**Density, formation energy and volume per atom of crystals that contain germanium**

For 9 crystals that contain germanium, the density, formation energy and volume per atom were calculated with PBEsol using GPAW 26.7.0, and the results are collected in the table below.

| crystal | structure | density (g/cm³) | formation energy (eV/atom) | volume per atom (Å³) |
|---|---|---|---|---|
| Rb2GeSnBr6 | P4/mmm | 4.0 | -1.239 | 35.35 |
| Si2GeSn | P2_1/m | 4.3 | 0.092 | 24.04 |
| Si3Ge5Sn2 | C2 | 4.8 | 0.040 | 23.91 |
| Cu2HgGeTe2S2 | Fmm2 | 6.3 | -0.179 | 23.63 |
| WSiGe2 | P-4m2 | 6.7 | 0.954 | 22.07 |
| TiGeO4 | C2 | 2.5 | -2.293 | 20.56 |
| VCd2Ge | P4/mmm | 8.3 | 0.204 | 17.49 |
| Ru6GeSn | R-3m | 11.5 | 0.167 | 14.40 |
| HfGeO4 | P2/c | 7.1 | -2.535 | 12.24 |

As a rule, though not without exceptions, the crystals with a larger volume per atom are those with a lower density. One departure from the trend involves Si3Ge5Sn2 and TiGeO4. The volume per atom is 23.91 Å³ for Si3Ge5Sn2 and 20.56 Å³ for TiGeO4, whereas the density is 4.8 g/cm³ and 2.5 g/cm³ respectively, so the density of Si3Ge5Sn2 is higher despite its larger volume per atom. The higher density of Si3Ge5Sn2 compared with TiGeO4, despite its larger volume per atom, is explained by its mean atomic mass: 68 u, as opposed to 31 u. At 35.35 Å³, the volume per atom of Rb2GeSnBr6 exceeds that of every other entry, and at 12.24 Å³, the volume per atom of HfGeO4 is below all the rest.